Comparing crystals of four elements by mean nearest-neighbour distance, elastic constant C12 and elastic constant C11

For each of 8 crystals of four elements, the table gives the mean nearest-neighbour distance, elastic constant C12 and elastic constant C11, computed with PBEsol using the VASP code.

| crystal | mean nearest-neighbour distance (Å) | C12 (GPa) | C11 (GPa) |
|---|---|---|---|
| SnPb4Se2S3 (I4/mmm) | 2.933 | 61.34 | 96 |
| Al2GaAs2P (I-4m2) | 2.417 | 30.57 | 142 |
| TiNiRuSi2 (I-4m2) | 2.398 | 153.88 | 263 |
| ZrTiCo2P2 (P-4m2) | 2.378 | 123.02 | 326 |
| AlPbS2F (P4/mmm) | 2.316 | 65.32 | 166 |
| Ba2TaBiO6 (Fm-3m) | 2.229 | 69.75 | 277 |
| LiGeBSe4 (I-4) | 2.176 | 12.70 | 58 |
| ScGaCu2O4 (R-3m) | 1.884 | 81.64 | 216 |

The mean nearest-neighbour distance spans the range from 1.884 Å for ScGaCu2O4 to 2.933 Å for SnPb4Se2S3. Plotting the mean nearest-neighbour distance against the elastic constant C11 for these crystals would give a scatter with no clear trend.